For 18 crystals that contain barium, the band gaps were computed at the HSE06@PBE level with GPAW. The table gives the results. The crystal structures had been relaxed with PBE before these calculations. No calculation was needed for the mean atomic mass, which follows from the formula.

| crystal | structure | mean atomic mass (u) | band gap (eV) |
|---|---|---|---|
| BaI2 | P-62m | 130.38 | 3.9 |
| BaPbPI | Pmm2 | 125.60 | 0.6 |
| BaLiBi | P-62m | 117.75 | 1.0 |
| BaSrMg4Bi4 | P-3m1 | 115.81 | 1.0 |
| BaCd2P2 | P-3m1 | 84.82 | 1.3 |
| BaSnS3 | P6_3/mmc | 70.44 | 1.3 |
| BaSn2PbO6 | P4/nbm | 67.79 | 2.3 |
| BaSrHf2O6 | Fm-3m | 67.79 | 5.4 |
| BaZrHfSnO6 | R3m | 62.17 | 4.4 |
| BaSrZrHfO6 | P4mm | 59.07 | 5.2 |
| BaSrZrHfO6 | I-4 | 59.07 | 5.5 |
| Ba2CaTeO6 | I4/m | 53.83 | 4.8 |
| Ba4SrZr5O15 | Cmmm | 53.32 | 5.0 |
| BaSrZr2O6 | Imm2 | 50.34 | 5.3 |
| BaNaPdH3 | P6_3/mmc | 44.96 | 2.4 |
| BaAl2SnO6 | R32 | 40.60 | 1.7 |
| BaMgF4 | Pmn2_1 | 39.60 | 7.9 |
| Ba3Mg2ZnB3O9F3 | R3 | 36.16 | 5.7 |

At the top of the band gap range stands BaMgF4 with 7.9 eV. At the bottom stands BaPbPI with 0.6 eV. As the mean atomic mass grows, the band gap tends to fall, though not in every case. Compare BaSrHf2O6 and BaAl2SnO6: the mean atomic mass is 67.79 u for BaSrHf2O6 and 40.60 u for BaAl2SnO6, while the band gap is 5.4 eV and 1.7 eV. Against the tendency, the band gap of BaSrHf2O6 is larger. Crystals that contain oxygen (10 in the table) reach a mean band gap of 4.5 eV, compared with 2.4 eV for the rest.